For 6 point defects in crystals that contain molybdenum, maximum atomic spin moment and gap between filled and empty levels were calculated with r2SCAN in the unnamed plane-wave code. The table sums up what came out. Structural relaxation was done separately and earlier, with r2SCAN+rVV10.

```
crystal	crystal structure	defect	max. spin moment of an atom (μB)	gap between filled and empty levels (eV)
Mo4Te4Se3S	P3m1	Mo-on-Se antisite (site 3 of 3), cell of 48 atoms	1.4	0.0
W3MoTe4Se4	Pm	Te vacancy (site 2 of 4), cell of 23 atoms	0.0	0.0
WMoSe4	P-6m2	Fe-doped, cell of 24 atoms	2.6	0.0
MoTe2	P6_3/mmc	La-doped, cell of 24 atoms	0.6	0.0
MoO3	P2_1/m	Bi-doped, cell of 32 atoms	0.9	1.2
WMo2Te4Se2	P-6m2	As-doped, cell of 36 atoms	0.2	0.0
```

The maximum atomic spin moment is largest for Fe-doped WMoSe4, at 2.6 μB, and smallest for the Te vacancy in W3MoTe4Se4, at 0.0 μB. We could not find any clear link between maximum atomic spin moment and gap between filled and empty levels in these results.